### Effective hole mass and band gap across crystals of three elements

We calculated the effective hole mass and band gap of 9 crystals of three elements with r2SCAN+D3(BJ), using GPAW, and collect the values below. The crystal structures had been relaxed with PBE+D3(BJ) before these calculations.

| crystal | structure | hole mass (mₑ) | band gap (eV) |
|---|---|---|---|
| Ga2TeSe | P6_3mc | 0.2 | 0.70 |
| GaIn3Se4 | Pm | 0.2 | 0.70 |
| CdSnO2 | P4mm | 0.8 | 0.73 |
| GaInSe2 | C2/m | 0.3 | 1.00 |
| CdHgBr4 | P-4m2 | 0.8 | 2.16 |
| BiClO | P4/nmm | 1.1 | 3.02 |
| Na3HI2 | P4/mmm | 1.4 | 4.29 |
| Be4I5Br3 | P1 | 2.7 | 4.70 |
| Li2MgO2 | P-3m1 | 1.3 | 6.07 |

The mean band gap is 0.80 eV for the 3 crystals that contain selenium and 3.50 eV for the remaining ones. The table shows a tendency for the band gap to rise along with the effective hole mass. CdSnO2 and GaInSe2 go against this tendency. CdSnO2 has the larger effective hole mass (0.8 mₑ against 0.3 mₑ), yet its band gap, 0.73 eV, is smaller than that of GaInSe2, 1.00 eV.